The table lists 8 crystals of three elements with their volume per atom and electronic permittivity. All values were calculated with r2SCAN in the unnamed code.

```
crystal	structure	volume per atom (Å³)	electronic relative permittivity
K4I3Cl	Im-3m	36.820	2.913
MgGeO3	Cmcm	9.095	3.648
BaSrO2	R-3m	19.161	3.739
Sr4Te3S	Pm-3m	35.400	5.074
ScAgO2	P6_3/mmc	13.781	5.378
GaCuO2	P6_3/mmc	10.887	5.472
HfSi4C5	I-4	11.325	8.503
ZnGeP2	I-42d	19.899	10.553
```

For these crystals, the volume per atom and the electronic permittivity do not seem to be related. Of all crystals here, K4I3Cl has the largest volume per atom. Its value is 36.820 Å³. The smallest volume per atom belongs to MgGeO3, with 9.095 Å³.